### Point defects in crystals that contain selenium compared by distance to the site's neighbours and substitution energy

The table below lists the distance to the site's neighbours and substitution energy of 9 point defects in crystals that contain selenium, all calculated with rVV10 in the unnamed code.

```
crystal     crystal structure                      defect  mean distance to neighbours (Å)  substitution energy (eV)
HfSe2               CdI2 type  Mo-doped, cell of 27 atoms                             2.65                     3.267
WSe2                 P6_3/mmc  Sn-doped, cell of 24 atoms                             2.98                     2.753
Ga3InTeSe3               P3m1  Bi-doped, cell of 32 atoms                             2.79                     1.272
AlSe                   P6_3mc  Br-doped, cell of 48 atoms                             2.70                     0.941
Ga8Se5S3                 P3m1  Zn-doped, cell of 48 atoms                             2.42                     0.424
Ge8Se7S                    Pm  Br-doped, cell of 32 atoms                             2.94                     0.161
TiMoSe2S2                P3m1  Br-doped, cell of 24 atoms                             2.68                    -0.174
ZrSn3Se8                 P2/m  Al-doped, cell of 36 atoms                             2.64                    -0.620
SnSe2               CdI2 type  Lu-doped, cell of 27 atoms                             2.83                    -2.580
```

No crystal in the table exceeds Sn-doped WSe2 in distance to the site's neighbours (2.98 Å), and none falls below Zn-doped Ga8Se5S3 (2.42 Å). Knowing the distance to the site's neighbours of a crystal here tells us little about its substitution energy. Compare Mo-doped HfSe2 and Al-doped ZrSn3Se8. The distance to the site's neighbours hardly differs (2.65 Å against 2.64 Å), while the substitution energy differs clearly (3.267 eV against -0.620 eV).

These are neutral defects. The energies assume that atoms are exchanged with the pure elements.